In the following table you will find 13 films that contain magnesium together with their electron affinity and ionisation energy. All of these numbers were calculated with r2SCAN in VASP. All structures come from an earlier relaxation with PBEsol.

| crystal | crystal structure | film | electron affinity (eV) | ionisation energy (eV) |
|---|---|---|---|---|
| MgBeO2(11-20) | P3m1 | 13.5 Å | 1.4 | 5.4 |
| NaMgF3(100) | Pnma | 11.0 Å | 1.7 | 8.5 |
| Mg3Zn2O5(001) | Immm | 15.0 Å | 2.6 | 4.4 |
| MgO(110) | rock salt | 4.5 Å | 2.8 | 4.6 |
| CaMgSi(010) | Pnma | 8.8 Å | 2.9 | 3.4 |
| MgZnSeS(11-20) | R3m | 10.0 Å | 3.3 | 6.2 |
| Mg2SeS(11-20) | R-3m | 7.5 Å | 3.3 | 5.4 |
| Mg2HgSi3N6(110) | – | 10 Å, Hg at the surface | 3.3 | 5.8 |
| MgCdTe2(110) | I-42d | 11.4 Å | 3.4 | 5.8 |
| MgZnO2(100) | Pmmn | 9.0 Å | 3.6 | 5.0 |
| MgCd4Te3Se2(100) | I-4m2 | 9.0 Å | 3.7 | 5.6 |
| Mg4ZnO5(100) | – | 13 Å, Mg at the surface | 3.9 | 4.4 |
| La2MgHfSeO5(11-20) | – | 11 Å, Se at the surface | 4.0 | 7.1 |

Of all the crystals here, La2MgHfSeO5(11-20) has the largest electron affinity (4.0 eV), while MgBeO2(11-20) has the smallest (1.4 eV). The ionisation energy and the electron affinity do not appear to be related in any clear way here. The mean electron affinity is 3.6 eV for the 4 crystals that contain selenium and 2.8 eV for all other crystals here.